**Table of distance to the site's neighbours and change in volume per atom for point defects in crystals that contain scandium**

Listed below are 12 point defects in crystals that contain scandium and their distance to the site's neighbours and change in volume per atom, each computed in the chgnet package with CHGNet 0.3.0.

\begin{tabular}{lrrrr}
\hline
crystal & crystal structure & defect & mean distance to neighbours (Å) & change in volume (\%) \\
\hline
ScFeBi2O6 & R3 & Ti-doped, cell of 40 atoms & 2.0187 & 0.2 \\
ScAlN2 & R-3m & 25\% Si & 2.7429 & 19.7 \\
Sc5In2N7 & R-3m & 20\% Ti & 2.1669 & -2.4 \\
ScGaIn2O6 & R3 & Ge-doped, cell of 40 atoms & 1.9635 & 0.2 \\
YScAl2O6 & R3 & Hg-doped, cell of 40 atoms & 2.3180 & 1.5 \\
ScZn3AlO6 & R3m & In-doped, cell of 44 atoms & 2.0971 & 1.5 \\
ScCo2 & cubic Laves & 12.5\% Zr & 2.8740 & -0.1 \\
ScInN2 & P3m1 & Ti-doped, cell of 36 atoms & 2.1589 & -1.0 \\
ScN & rock salt & Ta-doped, cell of 32 atoms & 2.1568 & -0.8 \\
Sc2Si2O7 & C2/m & 16.7\% Mg & 2.1523 & -0.4 \\
Sc2AlN3 & Immm & 6.67\% C & 2.1856 & 1.2 \\
ScTaO4 & P2/c & 25\% Hf & 2.0995 & 1.5 \\
\hline
\end{tabular}

When the change in volume per atom is compared with the distance to the site's neighbours across the table, no systematic trend emerges.